## The ionisation energy, band gap and electron affinity of films with (001) faces

For a first look at films with (001) faces, the table shows the ionisation energy, band gap and electron affinity of 11 of them, as calculated with PBE in the unnamed code.

| crystal | crystal structure | film | ionisation energy (eV) | band gap (eV) | electron affinity (eV) |
|---|---|---|---|---|---|
| GeO2(001) | rutile | 5.8 Å | 8.052 | 2.248 | 5.804 |
| BaF2(001) | Pnma | 8.0 Å | 6.975 | 5.925 | 1.050 |
| SiO2(001) | P4_2/mnm | 6.7 Å | 6.891 | 2.290 | 4.601 |
| ScAl2InO6(001) | P2_1/c | 5.1 Å | 6.483 | 2.200 | 4.283 |
| TiO2(001) | Pnma | 4.5 Å | 6.343 | 2.118 | 4.225 |
| Sr2Ca3Br10(001) | – | 11 Å, Sr at the surface | 6.009 | 4.083 | 1.927 |
| Mg3Zn2O5(001) | Immm | 22.7 Å | 5.718 | 1.286 | 4.432 |
| HfO2(001) | rutile | 4.9 Å | 4.752 | 2.503 | 2.249 |
| RbBiO2(001) | C2/c | 12.6 Å | 4.324 | 2.098 | 2.227 |
| ScInN2(001) | – | 9 Å, In at the surface | 3.958 | 0.379 | 3.579 |
| Sc3In2N5(001) | – | 11 Å, In at the surface | 3.956 | 0.278 | 3.679 |

There is a tendency here: a higher ionisation energy usually goes along with a larger band gap. GeO2(001) and Sr2Ca3Br10(001) go against this. With 8.052 eV, GeO2(001) has the higher ionisation energy (for Sr2Ca3Br10(001) it is 6.009 eV), but the band gap of GeO2(001), 2.248 eV, is smaller than that of Sr2Ca3Br10(001), 4.083 eV. For BaF2(001), the ionisation energy is 6.975 eV and the band gap is 5.925 eV. For SiO2(001), the ionisation energy is close at 6.891 eV, but the band gap is clearly different at 2.290 eV.